Calculations were carried out with SIESTA at the revPBE level for 6 crystals that contain silicon. The minimum optical phonon frequency, maximum zone-centre phonon frequency without LO shift and minimum direct gap obtained are listed below.

| crystal | structure | min. optical phonon at Γ (cm⁻¹) | max. phonon at Γ, no LO shift (cm⁻¹) | minimum direct gap (eV) |
|---|---|---|---|---|
| SiO2 | P3_221 | 109.2 | 1103.14 | 6.06 |
| SnSiO4 | F-43m | −154.2 | 1032.46 | 2.25 |
| SiGeO4 | Cmmm | 156.3 | 832.77 | 2.13 |
| HfSiO4 | Cmmm | 141.3 | 823.48 | 1.75 |
| ZrSiO4 | Cmmm | 130.8 | 807.62 | 1.31 |
| SnSiO4 | Cmmm | 118.9 | 786.71 | 1.24 |

Without exception, the sequence of the crystals by the maximum zone-centre phonon frequency without LO shift matches their sequence by the minimum direct gap. The maximum zone-centre phonon frequency without LO shift ranges from 786.71 cm⁻¹ for SnSiO4 (Cmmm) to 1103.14 cm⁻¹ for SiO2. By convention, imaginary frequencies are listed in the table with a negative sign, and a structure for which they appear is not stable in this form.